# Calculated maximum zone-centre phonon frequency without LO shift, minimum optical phonon frequency and formation energy for crystals of space group Cm that contain oxygen

Scope: 12 crystals of space group Cm that contain oxygen. Quantities: maximum zone-centre phonon frequency without LO shift, minimum optical phonon frequency and formation energy. All were calculated with MACE-MPA-0 in MACE.

| crystal | max. phonon at Γ, no LO shift (cm⁻¹) | min. optical phonon at Γ (cm⁻¹) | formation energy (eV/atom) |
|---|---|---|---|
| Ga2SiGeO7 | 1000.7 | -34.7 | -2.166 |
| Y2TaPO8 | 890.0 | -445.4 | -3.008 |
| TaBi2PO8 | 887.3 | -480.8 | -2.024 |
| YSc2GaSiO8 | 793.6 | -222.1 | -2.979 |
| In2Cd3SiO8 | 775.0 | 32.3 | -1.672 |
| Al3BiO6 | 750.6 | 67.7 | -2.509 |
| Mg2GeTe2O2 | 636.1 | 17.6 | -1.303 |
| LuIn3O6 | 602.4 | 22.0 | -2.186 |
| Na5In3O4 | 578.4 | -59.7 | -1.031 |
| Mg3Zn2SnO6 | 545.2 | 57.1 | -2.054 |
| MgZn2SnO4 | 533.5 | 46.6 | -1.662 |
| MgZnO2 | 513.5 | 107.0 | -2.173 |

MgZnO2 has the highest minimum optical phonon frequency in the table, at 107.0 cm⁻¹. TaBi2PO8 has the lowest, at -480.8 cm⁻¹. Crystals with a higher maximum zone-centre phonon frequency without LO shift mostly have a lower minimum optical phonon frequency. In2Cd3SiO8 and Na5In3O4 do not fit. With 775.0 cm⁻¹ against 578.4 cm⁻¹, In2Cd3SiO8 has the higher maximum zone-centre phonon frequency without LO shift. Its minimum optical phonon frequency, 32.3 cm⁻¹, is nonetheless higher than that of Na5In3O4, -59.7 cm⁻¹. Some frequencies in the table may be negative. These stand for imaginary modes, and the structure is then not stable in this form.